### Crystals that contain mercury: minimum direct gap and effective hole mass

I calculated the minimum direct gap and effective hole mass of 9 crystals that contain mercury with GLLB-SC in GPAW, and the results are in the table below. I should mention that the geometries were relaxed with r2SCAN before these calculations were done. Unlike the other columns, the mean atomic mass was not calculated but taken from the formula.

```
crystal              minimum direct gap (eV)  hole mass (mₑ)  mean atomic mass (u)
ZnHgS2 (P3m1)                          1.065            0.34                 82.52
ZnHgSeS (P3m1)                         0.949            0.21                 94.25
Zn3HgS4 (P3m1)                         1.884            0.53                 65.62
ZnCd2HgS4 (Pm)                         1.782            0.41                 77.38
Cd5HgS6 (P3m1)                         1.650            0.42                 79.58
ZnCdHgTe3 (Cm)                         0.685            0.11                126.86
Mg2Cd3Hg3Te8 (P222)                    1.113            0.19                125.53
AlInHgTe2S2 (C2)                       1.577            0.36                 94.53
Ga2HgS4 (Ama2)                         1.706            0.55                 66.90
```

There is a general tendency for the mean atomic mass to fall as the effective hole mass rises, though not in every case. Cd5HgS6 and ZnCd2HgS4 go against this. The effective hole mass of Cd5HgS6 is larger (0.42 mₑ against 0.41 mₑ), but its mean atomic mass is higher than that of ZnCd2HgS4 (79.58 u against 77.38 u). The 3 crystals that contain tellurium have a mean effective hole mass of 0.22 mₑ, the others one of 0.41 mₑ.